Calculations with Stillinger-Weber in LAMMPS 22 Jul 2025 gave Young's modulus and elastic constant C11 for 8 crystals of three elements. The table collects the results.

```
crystal,Young's modulus (GPa),C11 (GPa)
Hg4Te3Se (P-4m2),40.96,66.60
Hg2TeSe (P-4m2),43.29,69.29
Cd5Te4Se (I-4),55.94,70.40
Zn5CdTe6 (P3m1),53.77,81.97
Cd2HgSe3 (P3m1),68.39,91.36
Cd2Hg5S7 (R3m),74.93,107.73
Cd2HgS3 (P3m1),89.03,113.58
Cd7SeS6 (R3m),97.88,115.84
```

Of the crystals in the table, Cd7SeS6 has the highest Young's modulus, at 97.88 GPa. The lowest Young's modulus belongs to Hg4Te3Se, at 40.96 GPa. Where the elastic constant C11 is higher, the Young's modulus is usually higher too.

The tendency fails for Zn5CdTe6 and Cd5Te4Se. The elastic constant C11 is 81.97 GPa for Zn5CdTe6 and 70.40 GPa for Cd5Te4Se. The Young's modulus is 53.77 GPa for Zn5CdTe6 and 55.94 GPa for Cd5Te4Se, so that of Zn5CdTe6 is lower. Split the table by whether the crystals contain sulfur. The 3 that do have a mean Young's modulus of 87.28 GPa. The others have a mean of 52.47 GPa.